Calculations with WC in SIESTA have given us the density of states near the Fermi level and degree of spin polarisation near the Fermi level of 8 crystals of two elements, which are set out in the table below. Structural relaxation had already been carried out with PBEsol before these values were calculated.

```
crystal  structure  DOS within 0.2 eV of the Fermi level (states/eV per atom)  degree of spin polarisation (%)
AlFe7       I4/mmm                                                      1.037                              4.5
Mn3Sn     P6_3/mmc                                                      0.917                             11.4
FePt        P4/mmm                                                      0.628                             39.8
Fe3Pd         R-3m                                                      0.870                             65.7
CoCu       WC type                                                      1.026                             66.0
Co2Ni5        Immm                                                      1.254                             74.6
GaCo3     P6_3/mmc                                                      1.287                             77.3
Co2Cu       P4/mmm                                                      1.351                             81.0
```

In most cases, the crystals whose density of states near the Fermi level is higher are also those whose degree of spin polarisation near the Fermi level is higher. Against this trend, AlFe7 combines a higher density of states near the Fermi level than Fe3Pd (1.037 states/eV per atom versus 0.870 states/eV per atom) with a degree of spin polarisation near the Fermi level that is lower (4.5 % versus 65.7 %).